Below are 19 films with (110) faces with their ionisation energy, surface energy and band gap, each calculated in GPAW using PBE.

```
crystal         crystal structure    film  ionisation energy (eV)  surface energy (J/m²)  band gap (eV)
LiCl(110)               rock salt   3.6 Å                   7.081                    0.2          5.249
KBH4(110)                   F-43m  11.9 Å                   6.459                    0.2          5.248
KCl(110)                rock salt  15.8 Å                   5.794                    0.3          4.350
NaCl(110)               rock salt  16.1 Å                   6.280                    0.3          4.330
ScAsO4(110)              I4_1/amd   4.8 Å                   7.866                    0.7          3.210
ZnF2(110)                  rutile  13.6 Å                   8.290                    0.4          3.037
BeS(110)              zinc blende  20.7 Å                   6.460                    0.6          2.850
Li3PSe2S2(110)               Fmm2  11.6 Å                   5.927                    0.3          2.200
TiSiO4(110)                I4_1md   6.6 Å                   7.702                    0.6          2.121
Na2HgO2(110)               I4/mmm   7.4 Å                   4.812                    0.2          1.909
ScAlN2(110)                P4/mmm   8.7 Å                   3.669                    1.0          1.419
CaO(110)                rock salt   5.1 Å                   3.261                    1.7          1.399
CdTe(110)             zinc blende   9.4 Å                   5.328                    0.2          1.379
ZnSiP2(110)                 I-42d   9.6 Å                   5.585                    0.8          1.005
CuInS2(110)                 I-42d   5.9 Å                   5.232                    0.4          0.925
Li3Sb(110)                  Fm-3m   9.3 Å                   3.782                    0.5          0.912
BaTe(110)               rock salt   7.5 Å                   3.608                    0.5          0.909
SnS2(110)                   Fd-3m  10.5 Å                   5.800                    0.4          0.842
SrCa2BiP(110)              P4/mmm   9.2 Å                   3.572                    0.4          0.199
```

The ionisation energy is highest for ZnF2(110), at 8.290 eV, and lowest for CaO(110), at 3.261 eV. Sorting by band gap roughly sorts by ionisation energy too: the larger the band gap, the higher the ionisation energy, on the whole. Compare ScAlN2(110) with SnS2(110): the band gap of ScAlN2(110) is larger at 1.419 eV (against 0.842 eV), but its ionisation energy of 3.669 eV is lower than the 5.800 eV of SnS2(110). The crystals CaO(110) and CdTe(110) have nearly the same band gap, 1.399 eV and 1.379 eV, but clearly different ionisation energies, 3.261 eV and 5.328 eV.